I ran PBE calculations in Quantum ESPRESSO for 20 films that contain calcium, and the table collects the resulting mean nearest-neighbour distance and work function.

<table>
<tr><th>crystal</th><th>crystal structure</th><th>film</th><th>mean nearest-neighbour distance (Å)</th><th>work function (eV)</th></tr>
<tr><td>Ca2La(0001)</td><td>–</td><td>9 Å, Ca at the surface</td><td>3.7672</td><td>2.84</td></tr>
<tr><td>Ca2LaY(0001)</td><td>–</td><td>9 Å, Ca at the surface</td><td>3.5479</td><td>2.99</td></tr>
<tr><td>Ca2Sn(001)</td><td>Pnma</td><td>9.6 Å</td><td>3.1971</td><td>3.09</td></tr>
<tr><td>CaMn2Pb2(100)</td><td>I4/mmm</td><td>4.5 Å</td><td>2.9192</td><td>3.91</td></tr>
<tr><td>Ca4AgHgSi2(010)</td><td>–</td><td>8 Å, Hg at the surface</td><td>2.8581</td><td>2.97</td></tr>
<tr><td>CaZnCd(010)</td><td>Ima2</td><td>4.0 Å</td><td>2.8149</td><td>2.73</td></tr>
<tr><td>Ca4AgAuSi2(010)</td><td>–</td><td>8 Å, Au at the surface</td><td>2.7937</td><td>2.90</td></tr>
<tr><td>BaCaSi2(001)</td><td>–</td><td>8 Å, Ba at the surface</td><td>2.7510</td><td>2.12</td></tr>
<tr><td>CaAgP(10-10)</td><td>P-62m</td><td>18.3 Å</td><td>2.7319</td><td>2.54</td></tr>
<tr><td>CaSi2(11-20)</td><td>CdI2 type</td><td>7.8 Å</td><td>2.6517</td><td>3.82</td></tr>
<tr><td>Sr2Ca3Si10(11-20)</td><td>–</td><td>10 Å, Sr at the surface</td><td>2.6306</td><td>3.45</td></tr>
<tr><td>Ca3La2Si10(11-20)</td><td>–</td><td>10 Å, La at the surface</td><td>2.6219</td><td>3.72</td></tr>
<tr><td>CaMnSi(100)</td><td>P4/nmm</td><td>3.9 Å</td><td>2.5560</td><td>2.67</td></tr>
<tr><td>Sr4Ca6N5(11-20)</td><td>–</td><td>9 Å, Sr at the surface</td><td>2.3299</td><td>2.27</td></tr>
<tr><td>Ca2N(11-20)</td><td>–</td><td>9 Å, Ca at the surface</td><td>2.2838</td><td>2.35</td></tr>
<tr><td>Ca6Mg4N5(11-20)</td><td>–</td><td>9 Å, Mg at the surface</td><td>2.1611</td><td>3.23</td></tr>
<tr><td>Ba2CaOsO6(110)</td><td>Fm-3m</td><td>11.9 Å</td><td>2.1367</td><td>3.51</td></tr>
<tr><td>CaB6(110)</td><td>Pm-3m</td><td>11.7 Å</td><td>1.8549</td><td>5.08</td></tr>
<tr><td>Ba2Ca3N10(100)</td><td>–</td><td>9 Å, Ba at the surface</td><td>1.6123</td><td>1.70</td></tr>
<tr><td>Ca3Mg2N10(100)</td><td>–</td><td>9 Å, Mg at the surface</td><td>1.6086</td><td>2.91</td></tr>
</table>

In this table there is no clear relation between the mean nearest-neighbour distance and the work function. The 5 crystals that contain nitrogen have a mean work function of 2.49 eV, while the rest average 3.22 eV. Looking at the work function, the range runs from 1.70 eV for Ba2Ca3N10(100) up to 5.08 eV for CaB6(110).